The table collects the calculated gap between filled and empty levels and outward shift of the neighbours of 10 point defects in crystals that contain bromine, obtained with PBE as implemented in the unnamed code.

| crystal | crystal structure | defect | gap between filled and empty levels (eV) | mean outward shift of neighbours (Å) |
|---|---|---|---|---|
| TlBr | rock salt | Tl vacancy, cell of 31 atoms | 0.0 | 0.08 |
| Ag3IBr2 | P-3m1 | I vacancy, cell of 23 atoms | 0.0 | 0.13 |
| KBrO3 | R3m | K vacancy, cell of 44 atoms | 0.0 | 0.20 |
| LiBr | rock salt | Br vacancy, cell of 53 atoms | 0.5 | -0.04 |
| TaAsBr | – | Br vacancy, sheet, cell of 35 atoms | 0.0 | 0.81 |
| Cs2Rb2BrCl3 | Pmm2 | Cl-on-Br antisite, +0.8% biaxial strain in the (100) plane, cell of 32 atoms | 4.5 | -0.04 |
| CsKPdBr4 | Pmmm | Pd vacancy, cell of 27 atoms | 0.4 | -0.07 |
| MoPBr | – | P vacancy, sheet, cell of 35 atoms | 0.0 | 0.08 |
| RbTl5BrCl5 | Pmmm | Br-on-Cl antisite (site 1 of 3), cell of 24 atoms | 2.6 | 0.07 |
| CsCu2Br3 | Cmcm | Cu-on-Br antisite (4-fold site), cell of 24 atoms | 1.9 | -0.42 |

When the table is divided into the 3 crystals that contain caesium and the others, mean gaps between filled and empty levels of 2.3 eV and 0.4 eV are found, respectively. Crystals with a larger outward shift of the neighbours tend to have a smaller gap between filled and empty levels. The tendency does not hold for the Br-on-Cl antisite in RbTl5BrCl5 and the Pd vacancy in CsKPdBr4. With an outward shift of the neighbours of 0.07 Å, the Br-on-Cl antisite in RbTl5BrCl5 exceeds the Pd vacancy in CsKPdBr4 (-0.07 Å), but its gap between filled and empty levels, 2.6 eV, is larger than that of the Pd vacancy in CsKPdBr4, 0.4 eV.